### Computed band gap and Young's modulus for crystals of space group P3m1 that contain arsenic

The 12 crystals of space group P3m1 that contain arsenic in the table below were calculated with PBE in GPAW 26.7.0, and for each we give the band gap and Young's modulus.

| crystal | band gap (eV) | Young's modulus (GPa) |
|---|---|---|
| GaInSbAs | 0.00 | 66.79 |
| AlGaInAs3 | 0.00 | 83.41 |
| In2AsP | 0.00 | 70.39 |
| GaB2SbAs2 | 0.00 | 154.54 |
| In3AsP2 | 0.00 | 73.29 |
| AlIn2As2P | 0.35 | 80.92 |
| AlInAs2 | 0.39 | 78.58 |
| Ga3As2P | 0.48 | 105.85 |
| Li3LaAsP | 0.56 | 98.58 |
| AlBSbAs | 0.59 | 129.76 |
| Na3Li3As2 | 0.67 | 21.90 |
| ScAlAs2 | 1.53 | 41.19 |

The Young's modulus is highest for GaB2SbAs2 (154.54 GPa) and lowest for Na3Li3As2 (21.90 GPa). The band gap and the Young's modulus do not appear to be related in any systematic way here. Of the crystals listed, 3 contain antimony. Their Young's modulus averages 117.03 GPa, against 72.68 GPa for the remaining ones.